**Computed density and mean nearest-neighbour distance in crystals of space group C2/m that contain oxygen**

In this table you will find 10 crystals of space group C2/m that contain oxygen. I computed their density and mean nearest-neighbour distance with PET-OMAD-S, running UPET. The mean atomic mass is taken from the formula, so it is not a calculated result like the rest of the table.

| crystal | density (g/cm³) | mean atomic mass (u) | mean nearest-neighbour distance (Å) |
|---|---|---|---|
| Na3In2CoO6 | 5.5 | 37.79 | 2.10 |
| TiIr3O8 | 9.9 | 62.71 | 1.96 |
| NbO2 | 5.2 | 41.63 | 1.93 |
| YIn2Cu3O6 | 5.9 | 50.43 | 1.91 |
| ScAlO3 | 3.9 | 23.99 | 1.91 |
| Ta2O5 | 5.8 | 63.13 | 1.88 |
| Nb2O5 | 4.5 | 37.97 | 1.86 |
| In2Ge2O7 | 5.6 | 44.26 | 1.82 |
| MgGeO3 | 4.4 | 28.99 | 1.81 |
| V2O5 | 3.4 | 25.98 | 1.69 |

The density ranges from 3.4 g/cm³ for V2O5 up to 9.9 g/cm³ for TiIr3O8. As a rough rule, the higher the mean atomic mass, the higher the density, with some exceptions. I would point to NbO2 and Na3In2CoO6 as a case that goes against this. Although NbO2 has the higher mean atomic mass (41.63 u, compared with 37.79 u), its density (5.2 g/cm³) is lower than that of Na3In2CoO6 (5.5 g/cm³). I find NbO2 less dense than Na3In2CoO6 even though its atoms are heavier. This follows entirely from the volume per atom, which is 13.283 Å³ for NbO2 and 11.448 Å³ for Na3In2CoO6. With 62.71 u and 63.13 u, TiIr3O8 and Ta2O5 are almost equal in mean atomic mass. Their density, however, is 9.9 g/cm³ and 5.8 g/cm³.